**Outward shift of the neighbours, maximum shift of a host atom and defect formation energy for lithium vacancies: calculated values**

The following table holds calculated values of the outward shift of the neighbours, maximum shift of a host atom and defect formation energy for 9 lithium vacancies. The calculations were done with MACE-MPA-0+D3(BJ) in MACE 0.3.16.

| crystal | crystal structure | defect | mean outward shift of neighbours (Å) | max. shift of a host atom (Å) | defect formation energy (eV) |
|---|---|---|---|---|---|
| Li3As | P6/mmm | Li vacancy (2-fold site), cell of 31 atoms | −0.071 | 0.071 | 0.83 |
| LiBr | I4/mmm | Li vacancy, +2% biaxial strain in the (001) plane, cell of 31 atoms | 0.071 | 0.162 | −0.06 |
| LiBiBr2Cl2 | Cmmm | Li vacancy, cell of 23 atoms | 0.078 | 0.136 | 3.69 |
| LiRuBi2O6 | P2_1/c | Li vacancy, cell of 39 atoms | 0.082 | 0.190 | 3.76 |
| LiCl | Immm | Li vacancy, −2% biaxial strain in the (110) plane, cell of 31 atoms | 0.096 | 0.106 | 4.51 |
| NaLiNb2O6 | R3 | Li vacancy, cell of 39 atoms | 0.110 | 0.144 | 4.55 |
| LiInO2 | I4_1/amd | Li vacancy, +1.2% biaxial strain in the (001) plane, cell of 31 atoms | 0.117 | 0.136 | 3.92 |
| LiH2N | I-4 | Li vacancy (4-fold site), cell of 31 atoms | 0.132 | 0.408 | 2.24 |
| Li4Cd2SiGeO8 | Pm | Li vacancy (site 1 of 2), cell of 31 atoms | 0.149 | 0.194 | 4.69 |

Of all crystals listed, the Li vacancy in Li4Cd2SiGeO8 has the largest outward shift of the neighbours, at 0.149 Å, and the Li vacancy in Li3As the smallest, at −0.071 Å. Where the defect formation energy is higher, the outward shift of the neighbours is mostly larger too. Against this tendency, the Li vacancy in LiCl has a higher defect formation energy than the Li vacancy in LiH2N (4.51 eV against 2.24 eV) and still a smaller outward shift of the neighbours (0.096 Å against 0.132 Å).